The table lists the lattice parameter b, effective hole mass, lattice parameter a and band gap of 13 crystals of space group Pmmm that contain chlorine, calculated with PBE in VASP 6.6.1.

```
crystal        b (Å)  hole mass (mₑ)  a (Å)  band gap (eV)
Cs2SnPbI5Cl   6.3601            0.12  6.103            1.0
Cs2Pb2I3Cl3   6.1738            0.17  5.699            1.4
Cs2SnPbI3Cl3  6.1597            0.13  5.645            1.1
Cs2SnPbICl5   6.1588            0.16  5.669            1.2
Tl2SnPbICl5   6.1474            0.14  5.595            1.1
K2SnPbICl5    6.1417            0.15  5.614            1.1
Cs2Sn2I3Cl3   6.0877            0.06  5.589            0.3
Cs2Sn2Br3Cl3  5.9012            0.08  5.772            0.6
CsPbI2Cl      5.6640            0.54  4.705            2.4
CsPbICl2      5.6227            1.06  4.625            2.7
CsSnI2Cl      5.5400            0.40  4.664            1.7
CsCdI2Cl      5.2902            0.62  4.490            1.7
CsGeI2Cl      5.2604            0.41  4.502            1.8
```

Where the lattice parameter a is larger, the lattice parameter b is usually larger too. Cs2Sn2Br3Cl3 departs from this trend. Its lattice parameter a is larger than that of Cs2SnPbI3Cl3 (5.772 Å against 5.645 Å), yet its lattice parameter b is smaller (5.9012 Å against 6.1597 Å). The largest lattice parameter b in the set belongs to Cs2SnPbI5Cl, at 6.3601 Å, while CsGeI2Cl has the smallest lattice parameter b, at 5.2604 Å.